# Mean nearest-neighbour distance and density in a set of crystals that contain niobium

The table below lists the mean nearest-neighbour distance and density of 13 crystals that contain niobium, as calculated with PBEsol in VASP 6.6.1. Unlike the other columns, the mean atomic mass is determined by the formula alone and was not calculated.

```
crystal,structure,mean nearest-neighbour distance (Å),density (g/cm³),mean atomic mass (u)
NbSi2Ge2C,Imm2,2.1655,4.8,51
Zr2Nb2RuN5,R3m,2.1832,8.3,54
Li4Nb4SO7,Cm,2.0944,5.5,34
NbSiGeC,P3m1,2.0815,5.3,51
TaNb7N8,Pmm2,2.1897,9.4,59
ZrNbPb2O6,Pmm2,2.1059,8.3,69
NbV2B6,R-3m,1.9331,5.8,29
RbLaTiNbO6,F-43m,2.1416,6.1,46
Ta5NbV2S12,P321,2.4067,7.3,74
TaNbAl2Pb4O12,I4/mmm,2.0817,9.2,67
Ta4Nb2C3N3,P-62m,2.2274,12.5,82
NbAlRhRu,P4mm,2.6027,9.4,81
ZrHfNb2O8,Amm2,2.0520,7.6,49
```

- At the upper end of the range of mean nearest-neighbour distances stands NbAlRhRu with 2.6027 Å, and at the lower end NbV2B6 with 1.9331 Å.
- A larger mean nearest-neighbour distance is usually accompanied by a higher mean atomic mass in this table.
- Not every crystal fits. NbSi2Ge2C has a larger mean nearest-neighbour distance than TaNbAl2Pb4O12 (2.1655 Å against 2.0817 Å), but a lower mean atomic mass (51 u against 67 u).
- Li4Nb4SO7 and ZrNbPb2O6 have nearly the same mean nearest-neighbour distance, 2.0944 Å and 2.1059 Å, yet their mean atomic masses differ clearly, at 34 u and 69 u.